We calculated the lattice parameter b and mean nearest-neighbour distance of 12 crystals of space group C222 with r2SCAN+D3(BJ)-ATM as implemented in the unnamed plane-wave code, and the values are collected in the table.

```
crystal     b (Å)  mean nearest-neighbour distance (Å)
W2MoSi6     7.913                                2.550
Si2CO6      8.091                                1.474
W2MoGe6     8.304                                2.639
Ge2CO6      8.471                                1.533
ZrTiSi3Ge   8.798                                2.610
Sn2CO6      9.009                                1.621
HfTi3O8     9.840                                1.938
Ti3SnO8     9.888                                1.937
TiSn3O8    10.177                                1.997
HfSn3O8    10.365                                2.049
Zr3HfO8    10.634                                2.065
Ge2Se6C    12.090                                2.169
```

The largest mean nearest-neighbour distance in the set belonged to W2MoGe6, at 2.639 Å, while Si2CO6 had the smallest mean nearest-neighbour distance, at 1.474 Å. Within this table, the lattice parameter b could not be predicted from the mean nearest-neighbour distance. Replacing one element by the next one down its group increased the mean nearest-neighbour distance at every step: Si2CO6 1.474 Å, Ge2CO6 1.533 Å, Sn2CO6 1.621 Å.